## Table of crystals that contain nitrogen with volume per atom and formation energy

We tabulate the volume per atom and formation energy for 18 crystals that contain nitrogen. Every entry was calculated. The method is HSE06, and the program is VASP 6.6.1.

| crystal | volume per atom (Å³) | formation energy (eV/atom) |
|---|---|---|
| Sn3N4 (P6_3/m) | 16.516 | 0.2744 |
| LiN3 (R-3m) | 11.165 | -0.0900 |
| InSiCN (P3m1) | 12.515 | -0.0953 |
| Zn2InPN4 (I-4) | 11.556 | -0.3654 |
| Si3CN4 (Pm) | 10.529 | -0.4500 |
| GaSiCN (P3m1) | 10.709 | -0.4927 |
| Al4GaAs3N2 (I-4m2) | 17.104 | -0.5180 |
| MgGeN2 (I-42d) | 11.657 | -0.6568 |
| Al2PN (P3m1) | 14.899 | -0.7694 |
| HfPbN2 (P4/nmm) | 15.945 | -0.7765 |
| Zn2AlPN4 (I-4) | 10.382 | -0.8111 |
| YAl2InN4 (P2/m) | 10.794 | -0.9184 |
| KNO3 (R3m) | 16.103 | -1.0022 |
| ScGaN2 (R-3m) | 10.358 | -1.0871 |
| Li4NF (R-3m) | 9.863 | -1.2032 |
| Sc3Al4GaN8 (Cm) | 11.881 | -1.4579 |
| LaMgNO (P4/mmm) | 15.213 | -1.8147 |
| LuYN2 (P-3m1) | 14.033 | -1.9082 |

Sn3N4 has the highest formation energy in the table, at 0.2744 eV/atom. LuYN2 has the lowest, at -1.9082 eV/atom. The volume per atom and the formation energy seem unrelated in this set. The 3 crystals that contain silicon have a mean formation energy of -0.3460 eV/atom. The remaining crystals average -0.8736 eV/atom.